**Minimum direct gap, electron affinity and ionisation energy of films that contain magnesium**

The table below lists the minimum direct gap, electron affinity and ionisation energy of 9 films that contain magnesium, which I calculated with LDA in SIESTA 5.4.2. The geometries came from an earlier relaxation with PBE.

\begin{tabular}{lrrrrr}
\hline
crystal & crystal structure & film & minimum direct gap (eV) & electron affinity (eV) & ionisation energy (eV) \\
\hline
MgSiN2(110) & I-42d & 4.9 Å & 2.2 & 3.18 & 5.1 \\
Mg4Te3Se(010) & Cm & 9.0 Å & 2.5 & 3.55 & 6.1 \\
Mg3Se2S(11-20) & P3m1 & 4.2 Å & 3.3 & 3.37 & 6.6 \\
MgO(11-20) & P6\_3/mmc & 8.8 Å & 3.1 & 2.37 & 5.5 \\
SrMgF4(010) & Cmc2\_1 & 22.1 Å & 6.1 & 1.89 & 8.0 \\
MgZn4S5(11-20) & R3m & 7.8 Å & 2.8 & 3.46 & 6.3 \\
MgGaInO4(11-20) & R3m & 8.5 Å & 1.5 & 4.66 & 6.2 \\
BaMg2Sb2(10-11) & P-3m1 & 11.2 Å & 0.8 & 3.78 & 4.6 \\
Mg3PN(100) & Pnma & 8.9 Å & 1.1 & 2.20 & 3.3 \\
\hline
\end{tabular}

Of all the crystals in the table, SrMgF4(010) came out with the highest ionisation energy, 8.0 eV, while Mg3PN(100) came out with the lowest ionisation energy, 3.3 eV. Crystals with a larger minimum direct gap mostly had a higher ionisation energy as well. MgO(11-20) and MgGaInO4(11-20) did not fit this. The minimum direct gap of MgO(11-20) was larger (3.1 eV against 1.5 eV), but its ionisation energy was lower, 5.5 eV against 6.2 eV.